Computed work function, surface energy, mean nearest-neighbour distance and density of states near the Fermi level of films with (001) faces

The table lists work function, surface energy, mean nearest-neighbour distance and density of states near the Fermi level for 8 films with (001) faces. All values were calculated with PBEsol in the unnamed code.

| crystal | crystal structure | film | work function (eV) | surface energy (J/m²) | mean nearest-neighbour distance (Å) | DOS within 0.2 eV of the Fermi level (states/eV per atom) |
|---|---|---|---|---|---|---|
| CsSeO4(001) | I4_1/amd | 7.3 Å | 7.281 | 0.10 | 1.887 | 1.3 |
| HfCo4Ge6(001) | I-42m | 8.5 Å | 4.961 | 1.47 | 2.338 | 0.5 |
| Mn2Fe3(001) | C2/m | 4.4 Å | 3.973 | 3.15 | 2.380 | 1.3 |
| Pd(001) | fcc | 11.6 Å | 5.273 | 1.91 | 2.724 | 2.1 |
| Ta2NbSi2Ge4(001) | C222 | 20.0 Å | 4.404 | 2.05 | 2.608 | 0.6 |
| TiNiSi(001) | Pnma | 7.0 Å | 4.028 | 2.89 | 2.369 | 1.0 |
| Zr2Cu(001) | I4/mmm | 5.5 Å | 3.795 | 2.22 | 2.741 | 2.0 |
| PaC2(001) | I4/mmm | 15.2 Å | 4.628 | 1.77 | 1.682 | 0.9 |

Of all entries, Mn2Fe3(001) has the highest surface energy (3.15 J/m²). CsSeO4(001) has the lowest (0.10 J/m²). Sorting by the work function roughly sorts the crystals by the surface energy in reverse. The tendency does not hold for Mn2Fe3(001) and Zr2Cu(001). Mn2Fe3(001) has a larger work function (3.973 eV vs. 3.795 eV). Its surface energy is nonetheless higher (3.15 J/m² vs. 2.22 J/m²).